The table lists interlayer binding energy, layer spacing, mean nearest-neighbour distance and minimum direct gap for 6 sheets that contain platinum, calculated with PBE+D3(BJ) in GPAW.

```
crystal                            form  binding energy of the two layers (J/m²)  layer spacing (Å)  mean nearest-neighbour distance (Å)  minimum direct gap (eV)
PtO2              turned 180°, O over O                                     0.27               4.86                               2.0426                      2.0
PtS2     turned 180°, S over a deeper S                                     0.47               5.15                               2.3917                      1.4
PtSeS              parallel, Se over Pt                                     0.44               5.47                               2.4440                      1.1
PtSe2           turned 180°, Se over Se                                     0.28               6.24                               2.5164                      1.0
PtTeSe             parallel, Te over Se                                     0.31               6.32                               2.5949                      0.6
PtTe2           turned 180°, Te over Te                                     0.27               6.71                               2.6854                      0.6
```

As a tendency, mean nearest-neighbour distance is smaller in crystals whose minimum direct gap is larger.